**The distance to the site's neighbours and change in volume per atom of gallium-doped crystals that contain sulfur from calculations**

The table lists the distance to the site's neighbours and change in volume per atom of 10 gallium-doped crystals that contain sulfur. We calculate all values with PBE+D3(BJ) in VASP 6.6.1.

```json
[
  {"crystal": "W4Se7S", "crystal structure": "P3m1", "defect": "Ga-doped, cell of 36 atoms", "mean distance to neighbours (Å)": 2.61, "change in volume (%)": 1.202},
  {"crystal": "W2TeS3", "crystal structure": "R3m", "defect": "Ga-doped, cell of 24 atoms", "mean distance to neighbours (Å)": 2.58, "change in volume (%)": 1.915},
  {"crystal": "WMoSe2S2", "crystal structure": "P-6m2", "defect": "Ga-doped, cell of 24 atoms", "mean distance to neighbours (Å)": 2.56, "change in volume (%)": 1.731},
  {"crystal": "ZrS2", "crystal structure": "CdI2 type", "defect": "Ga-doped, cell of 27 atoms", "mean distance to neighbours (Å)": 2.50, "change in volume (%)": -1.939},
  {"crystal": "Al4Se3S", "crystal structure": "R3m", "defect": "Ga-doped, cell of 32 atoms", "mean distance to neighbours (Å)": 2.49, "change in volume (%)": -0.027},
  {"crystal": "HfTiSn2S8", "crystal structure": "P3m1", "defect": "Ga-doped, cell of 36 atoms", "mean distance to neighbours (Å)": 2.47, "change in volume (%)": -2.700},
  {"crystal": "TiSnSeS3", "crystal structure": "P3m1", "defect": "Ga-doped, cell of 24 atoms", "mean distance to neighbours (Å)": 2.46, "change in volume (%)": -4.012},
  {"crystal": "TiSnS4", "crystal structure": "P3m1", "defect": "Ga-doped, cell of 24 atoms", "mean distance to neighbours (Å)": 2.46, "change in volume (%)": -4.100},
  {"crystal": "NbSnS4", "crystal structure": "P-3m1", "defect": "Ga-doped, cell of 24 atoms", "mean distance to neighbours (Å)": 2.45, "change in volume (%)": -3.210},
  {"crystal": "TiVS4", "crystal structure": "P-3m1", "defect": "Ga-doped, −2.4% biaxial strain in the (0001) plane, cell of 24 atoms", "mean distance to neighbours (Å)": 2.39, "change in volume (%)": 0.766}
]
```

The distance to the site's neighbours and the change in volume per atom mostly rise together: a larger distance to the site's neighbours usually comes with a larger change in volume per atom. The trend breaks for Ga-doped HfTiSn2S8 and Ga-doped TiVS4. Although the distance to the site's neighbours of Ga-doped HfTiSn2S8 is larger (2.47 Å, compared with 2.39 Å for Ga-doped TiVS4), the change in volume per atom of Ga-doped HfTiSn2S8 is smaller (-2.700 %, compared with 0.766 %). Averaged over the 4 crystals that contain tin, the change in volume per atom is -3.505 %. For the remaining crystals, the mean is 0.608 %.